Films that contain tantalum compared by surface energy and mean nearest-neighbour distance

For 10 films that contain tantalum, the following table gives the surface energy and mean nearest-neighbour distance as calculated with PBE in VASP.

```
crystal          crystal structure    film  surface energy (J/m²)  mean nearest-neighbour distance (Å)
Ta2SeC(11-20)                P-6m2   6.4 Å                   1.55                                 2.25
TaBiO4(110)               I4_1/amd   8.0 Å                   0.57                                 1.95
TaNb2(001)                    Fmmm  14.0 Å                   2.03                                 2.81
ScTaRu2Si2(100)             Pmn2_1   8.0 Å                   2.37                                 2.48
TaVO4(010)                    Cmmm  13.5 Å                   0.47                                 1.97
TaSi2(0001)                 P6_422   4.4 Å                   2.15                                 2.57
Ta2NbC3(010)                  Immm   4.5 Å                   1.64                                 2.15
TaIrSi2(010)                Pmn2_1  11.2 Å                   1.68                                 2.50
Ba2TaBiO6(010)                C2/m   6.1 Å                   0.46                                 2.12
TaNbSe3(010)                P2_1/m   5.2 Å                   0.65                                 2.54
```

No crystal here goes above the mean nearest-neighbour distance of TaNb2(001), which is 2.81 Å, or below that of TaBiO4(110), which is 1.95 Å. As a rule of thumb, the mean nearest-neighbour distance tends to be larger where the surface energy is higher. There are exceptions. Not every crystal fits, though. TaBiO4(110) has a higher surface energy than Ba2TaBiO6(010) (0.57 J/m² against 0.46 J/m²), yet a smaller mean nearest-neighbour distance (1.95 Å against 2.12 Å). ScTaRu2Si2(100) is a further exception. Its surface energy is higher than that of TaNb2(001) (2.37 J/m² against 2.03 J/m²), yet its mean nearest-neighbour distance is smaller than that of TaNb2(001) (2.48 Å against 2.81 Å).